## Distance to the site's neighbours and maximum gap near the Fermi level of point defects in crystals that contain silicon

The table below covers 15 point defects in crystals that contain silicon and gives the distance to the site's neighbours and maximum gap near the Fermi level of each. PBEsol calculations in the unnamed code supply every value.

\begin{tabular}{lrrrr}
\hline
crystal & crystal structure & defect & mean distance to neighbours (Å) & max. gap near the Fermi level (eV) \\
\hline
Cu2HgSiTe4 & I-42m & Sb-doped, cell of 40 atoms & 2.85 & 0.27 \\
Cd2Si2As3P & C2 & S-doped, cell of 32 atoms & 2.49 & 0.73 \\
Si & diamond & As-doped, cell of 54 atoms & 2.43 & 0.36 \\
SiGe3 & P-4m2 & P-doped, cell of 32 atoms & 2.42 & 0.25 \\
SiGe & R3m & 6.25\% P, +0.5\% biaxial strain in the (0001) plane & 2.36 & 0.29 \\
SiSn6O8 & F-43m & Tl-doped, cell of 30 atoms & 2.36 & 0.97 \\
ZnAg2SiO4 & Pc & Cl-doped, cell of 32 atoms & 2.21 & 0.39 \\
Y2Si2O7 & C2/m & 25\% Sc & 2.13 & 4.80 \\
Si3N4 & P6\_3/m & 4.17\% Nb & 1.97 & 2.13 \\
SiC & zinc blende & 12.5\% V & 1.94 & 1.46 \\
SiO2 & rutile & Ir-doped, cell of 48 atoms & 1.94 & 3.26 \\
Si5GeN8 & I-4 & Al-doped, cell of 56 atoms & 1.88 & 3.41 \\
BeSiN2 & Pna2\_1 & Ge-doped, cell of 32 atoms & 1.84 & 4.92 \\
ScInSi2O7 & C2 & Ga-doped, cell of 33 atoms & 1.83 & 3.29 \\
K6Si2O7 & P2\_1/c & F-doped, cell of 30 atoms & 1.70 & 3.03 \\
\hline
\end{tabular}

Crystals with a larger maximum gap near the Fermi level mostly have a smaller distance to the site's neighbours. Y2Si2O7 with 25% Sc breaks the pattern relative to F-doped K6Si2O7. Its maximum gap near the Fermi level is larger (4.80 eV against 3.03 eV), while its distance to the site's neighbours is larger (2.13 Å against 1.70 Å). The mean maximum gap near the Fermi level is 3.49 eV among the 3 crystals that contain nitrogen and 1.59 eV among the others. Ge-doped BeSiN2 has the largest maximum gap near the Fermi level in the table, at 4.92 eV, and P-doped SiGe3 has the smallest, at 0.25 eV.